# Elastic constant C12 and electronic permittivity for a set of crystals that contain oxygen

The elastic constant C12 and electronic permittivity of 10 crystals that contain oxygen are collected here. Each value is the result of a calculation with PBEsol in the unnamed plane-wave code.

<table>
<tr><th>crystal</th><th>structure</th><th>C12 (GPa)</th><th>electronic relative permittivity</th></tr>
<tr><td>ZrO2</td><td>P4_2/nmc</td><td>223.9</td><td>5.6</td></tr>
<tr><td>NaTaO2</td><td>P6_3/mmc</td><td>112.2</td><td>7.4</td></tr>
<tr><td>Ca2TaAlO6</td><td>Fm-3m</td><td>108.3</td><td>4.4</td></tr>
<tr><td>Ba3HfTi2O9</td><td>P-3m1</td><td>102.1</td><td>5.9</td></tr>
<tr><td>Ba3Zr2HfO9</td><td>P-3m1</td><td>94.8</td><td>4.9</td></tr>
<tr><td>Rb2KTaNb2O9</td><td>P3m1</td><td>90.2</td><td>5.5</td></tr>
<tr><td>SiGeSn2O8</td><td>I-4m2</td><td>73.6</td><td>4.3</td></tr>
<tr><td>YCuO2</td><td>R-3m</td><td>69.0</td><td>5.1</td></tr>
<tr><td>Ba2CuO2F</td><td>R-3m</td><td>53.9</td><td>3.7</td></tr>
<tr><td>GaPO4</td><td>I-4</td><td>-9.3</td><td>2.5</td></tr>
</table>

As a rule here, the electronic permittivity is higher in crystals whose elastic constant C12 is higher. Ca2TaAlO6 and Rb2KTaNb2O9 go against this. Although Ca2TaAlO6 has the higher elastic constant C12 of the two (108.3 GPa and 90.2 GPa), its electronic permittivity of 4.4 is lower than the 5.5 of Rb2KTaNb2O9.